Calculations with r2SCAN in the unnamed plane-wave code gave the ionisation energy, band gap and electron affinity of 8 films with (110) faces. These values are collected in the table. Before these calculations, the structures had been relaxed with PBEsol.

| crystal | crystal structure | film | ionisation energy (eV) | band gap (eV) | electron affinity (eV) |
|---|---|---|---|---|---|
| Ca3CdO4(110) | P4/mmm | 7.1 Å | 4.282 | 2.369 | 1.913 |
| Ge3Sn(110) | C2/m | 4.0 Å, H-capped | 5.575 | 2.488 | 3.086 |
| PbSe(110) | rock salt | 4.4 Å | 4.990 | 1.871 | 3.119 |
| Ga3Sb2As(110) | Cmc2_1 | 4.1 Å | 5.490 | 1.806 | 3.684 |
| ScNiSb(110) | half-Heusler | 19.2 Å | 3.913 | 0.192 | 3.721 |
| CdTe(110) | zinc blende | 13.8 Å | 5.501 | 1.724 | 3.777 |
| Pb4TeSe2S(110) | P4mm | 15.4 Å | 4.404 | 0.612 | 3.792 |
| Ga2AsP(110) | I-42d | 9.8 Å | 5.350 | 1.085 | 4.264 |

Ge3Sn(110) has the largest band gap in the table, at 2.488 eV. ScNiSb(110) has the smallest, at 0.192 eV. The band gap tends to fall as the electron affinity rises. It is mostly smaller where the electron affinity is larger.

Ga2AsP(110) and ScNiSb(110) break the tendency. With 4.264 eV, the electron affinity of Ga2AsP(110) is larger than the 3.721 eV of ScNiSb(110). Its band gap, 1.085 eV, is larger than the 0.192 eV of ScNiSb(110). With 3.721 eV and 3.777 eV, the electron affinity of ScNiSb(110) and CdTe(110) is nearly the same. The band gap of ScNiSb(110) is 0.192 eV, that of CdTe(110) is 1.724 eV.